Here we list volume per atom and density for 10 crystals of two elements. The calculations used PBE0 and were run in the unnamed plane-wave code. Unlike the other values, the mean atomic mass does not come from the calculations. It is fixed by the formula.

| crystal | volume per atom (Å³) | density (g/cm³) | mean atomic mass (u) |
|---|---|---|---|
| K2S (antifluorite) | 33.96 | 1.8 | 37 |
| CaSe (CsCl type) | 24.01 | 4.1 | 60 |
| BaF2 (fluorite) | 19.86 | 4.9 | 58 |
| GaAs (WC type) | 19.81 | 6.1 | 72 |
| SnO (P4/nmm) | 18.19 | 6.1 | 67 |
| WS2 (R3m) | 17.74 | 7.7 | 83 |
| AlRu (CsCl type) | 13.21 | 8.0 | 64 |
| ZnCu (CsCl type) | 13.08 | 8.2 | 64 |
| Gd2O3 (P-3m1) | 14.19 | 8.5 | 72 |
| HfO2 (P4_2/nmc) | 11.09 | 10.5 | 70 |

The largest volume per atom belongs to K2S (33.96 Å³). The smallest volume per atom belongs to HfO2 (11.09 Å³). As a rule of thumb, a higher density comes with a smaller volume per atom in this table. Some crystals do not follow it.

Gd2O3 is an exception. Its density is higher than that of AlRu (8.5 g/cm³ against 8.0 g/cm³). Yet its volume per atom is larger: 14.19 Å³ against 13.21 Å³. Why is Gd2O3 denser than AlRu? Not because of packing, since Gd2O3 has the larger volume per atom. Its atoms are heavier on average, 72 u against 64 u. That accounts for the difference. 3 crystals in the table contain oxygen. Their mean volume per atom is 14.49 Å³, against 20.24 Å³ for the rest.